The table lists the net spin moments per atom of 14 crystals that contain oxygen, calculated with LDA in CP2K. Structure relaxation was done earlier, with PBE. Unlike the other columns, the mean atomic mass needs no calculation and follows from the formula.

```
crystal,structure,mean atomic mass (u),net moment per atom (μB)
V2AlO4,I4_1/amd,27.6,0.00
TlNiO3,R3c,62.2,0.00
La4MnS6O,P6_3mc,68.2,0.42
LaFe2BiO6,R3,55.6,0.00
TiFe2BiO6,R3,46.5,0.02
TlFeO3,R-3c,61.6,0.66
LaTiAl2O6,I-42m,33.7,0.10
TiCr3O6,R3,30.0,0.20
Zn2NiO3,P-3m1,39.6,0.00
GaFeSbAsO6,R3,41.8,0.50
ScCrO3,R32,29.0,0.60
CrFeO3,R3c,31.2,0.00
MnSO4,Cmcm,25.2,0.83
Ni4SiGeO8,F-43m,33.1,0.57
```

Knowing the net spin moment per atom of a crystal in this table says little about its mean atomic mass. Some of these crystals exist only on paper, and calculations of this kind cannot tell whether they can be made.